PBE calculations in Quantum ESPRESSO gave the minimum direct gap, ionisation energy, electron affinity and surface energy listed here for 7 films that contain sulfur.

```
crystal         crystal structure   film  minimum direct gap (eV)  ionisation energy (eV)  electron affinity (eV)  surface energy (J/m²)
In2TeS(100)                Pmn2_1  6.4 Å                     0.50                     5.3                    4.89                   0.28
Pb4TeS3(100)                 C2/m  7.1 Å                     0.51                     5.2                    4.78                   0.53
AgBiS(010)                   Pnma  6.6 Å                     0.73                     4.8                    4.30                   0.18
MgCd4TeS4(100)              I-4m2  4.3 Å                     1.57                     5.3                    3.70                   0.27
Mg5Te2S3(100)               I-4m2  4.3 Å                     1.82                     4.9                    3.06                   0.34
Zn5SeS4(11-20)                R3m  5.8 Å                     2.30                     6.0                    3.66                   0.41
Al2SeS(100)                Pmn2_1  3.7 Å                     2.31                     5.6                    3.41                   0.44
```

Al2SeS(100) tops the table in minimum direct gap with 2.31 eV, while In2TeS(100) is at the bottom with 0.50 eV. Where the minimum direct gap is larger, the electron affinity is usually smaller. Zn5SeS4(11-20) goes against this: its minimum direct gap is larger than that of Mg5Te2S3(100) (2.30 eV against 1.82 eV), yet its electron affinity is larger (3.66 eV against 3.06 eV). Of the crystals, 4 contain tellurium. Their mean minimum direct gap is 1.10 eV, against 1.78 eV for the others.